**Calculation record: mean nearest-neighbour distance and formation energy of crystals of space group P-6m2**

The following table holds the mean nearest-neighbour distance and formation energy of 8 crystals of space group P-6m2. The values come from calculations in UPET with PET-MAD-S 1.6. The mean atomic mass requires no calculation. It is fixed by the formula.

| crystal | mean nearest-neighbour distance (Å) | mean atomic mass (u) | formation energy (eV/atom) |
|---|---|---|---|
| NbVN2 | 2.1294 | 43.0 | −1.3180 |
| Sc2TaSbN4 | 2.2269 | 56.1 | −1.2038 |
| SiGe3 | 2.4159 | 61.5 | 0.0207 |
| Zr4AlSiN2 | 2.4299 | 56.0 | −1.2420 |
| Nb2SeS | 2.5538 | 74.2 | −0.8904 |
| Na2Be2SbAs | 2.5961 | 43.4 | −0.3795 |
| InBiS2 | 2.7364 | 97.0 | −0.1595 |
| SrCdSi | 2.8818 | 76.0 | −0.4101 |

The mean nearest-neighbour distance is largest for SrCdSi, at 2.8818 Å, and smallest for NbVN2, at 2.1294 Å. In most cases, a higher mean atomic mass goes with a larger mean nearest-neighbour distance. Compared with Na2Be2SbAs, SiGe3 has a higher mean atomic mass (61.5 u against 43.4 u) but a mean nearest-neighbour distance that is smaller (2.4159 Å against 2.5961 Å). This pair runs against the tendency. The mean atomic mass of NbVN2, 43.0 u, is close to that of Na2Be2SbAs, 43.4 u. Their mean nearest-neighbour distances differ clearly: 2.1294 Å against 2.5961 Å.